## Maximum shift of a host atom, outward shift of the neighbours and defect formation energy of point defects in crystals that contain tellurium

Here are 8 point defects in crystals that contain tellurium with their maximum shift of a host atom, outward shift of the neighbours and defect formation energy. The values come from rVV10 calculations run in the unnamed code.

<table>
<tr><th>crystal</th><th>crystal structure</th><th>defect</th><th>max. shift of a host atom (Å)</th><th>mean outward shift of neighbours (Å)</th><th>defect formation energy (eV)</th></tr>
<tr><td>WMoTe4</td><td>Pm</td><td>Te-on-Mo antisite (site 2 of 2), cell of 24 atoms</td><td>0.743</td><td>0.206</td><td>2.4</td></tr>
<tr><td>MnBi2Te2Se2</td><td>Cm</td><td>Mn-on-Bi antisite (site 2 of 2), cell of 28 atoms</td><td>0.591</td><td>-0.107</td><td>0.6</td></tr>
<tr><td>ThTe2I2</td><td>C2/m</td><td>Th vacancy, cell of 29 atoms</td><td>1.719</td><td>-0.184</td><td>5.9</td></tr>
<tr><td>GeBi2Te4</td><td>R-3m</td><td>Te vacancy (3-fold site), cell of 27 atoms</td><td>0.421</td><td>-0.179</td><td>1.5</td></tr>
<tr><td>ScGe2SbTe5</td><td>P3m1</td><td>Sb vacancy, cell of 35 atoms</td><td>0.205</td><td>-0.095</td><td>1.1</td></tr>
<tr><td>NbWTe2Se2</td><td>P-6m2</td><td>Se vacancy, cell of 23 atoms</td><td>0.059</td><td>-0.049</td><td>3.5</td></tr>
<tr><td>Sb6Te4Se4S</td><td>Cm</td><td>Sb vacancy (site 1 of 4), cell of 29 atoms</td><td>0.476</td><td>0.123</td><td>1.6</td></tr>
<tr><td>GeSb4Te7</td><td>P-3m1</td><td>Sb vacancy (site 2 of 2), cell of 35 atoms</td><td>0.225</td><td>-0.012</td><td>1.6</td></tr>
</table>

The Th vacancy in ThTe2I2 has the highest defect formation energy in the table at 5.9 eV, and the Mn-on-Bi antisite in MnBi2Te2Se2 the lowest at 0.6 eV. Within this table, knowing the defect formation energy doesn't help much in guessing the maximum shift of a host atom.

Note on the defects: they are neutral, and atoms are exchanged with the pure elements in the energies.